## Calculated band gap, ionisation energy and electron affinity of films with (110) faces that contain nitrogen

This table contains 9 films with (110) faces that contain nitrogen. Their band gap, ionisation energy and electron affinity were computed with LDA in SIESTA. The structures used had been relaxed beforehand with PBE.

```
crystal	crystal structure	film	band gap (eV)	ionisation energy (eV)	electron affinity (eV)
MgSiN2(110)	I-42d	9.8 Å	2.62	5.47	2.85
ScB2N3(110)	C2/m	7.6 Å	2.06	5.07	3.01
GaN(110)	zinc blende	9.7 Å	1.50	6.01	4.51
ScAlN2(110)	P4/mmm	6.5 Å	1.25	3.80	2.55
Sc2InN3(110)	I4/mmm	9.2 Å	1.01	4.28	3.27
Sc3InN4(110)	P4/mmm	4.6 Å	0.97	4.04	3.06
MgHf2IN3(110)	P4/mmm	4.5 Å	0.90	4.82	3.92
Sc4AlN5(110)	I4/mmm	6.7 Å	0.42	3.69	3.27
YScN2(110)	P4/mmm	4.7 Å	0.28	2.95	2.66
```

A general tendency is observed for the band gap and the ionisation energy to rise together. An exception is formed by ScAlN2(110) and MgHf2IN3(110): ScAlN2(110) has the larger band gap (1.25 eV against 0.90 eV), yet its ionisation energy is lower (3.80 eV against 4.82 eV).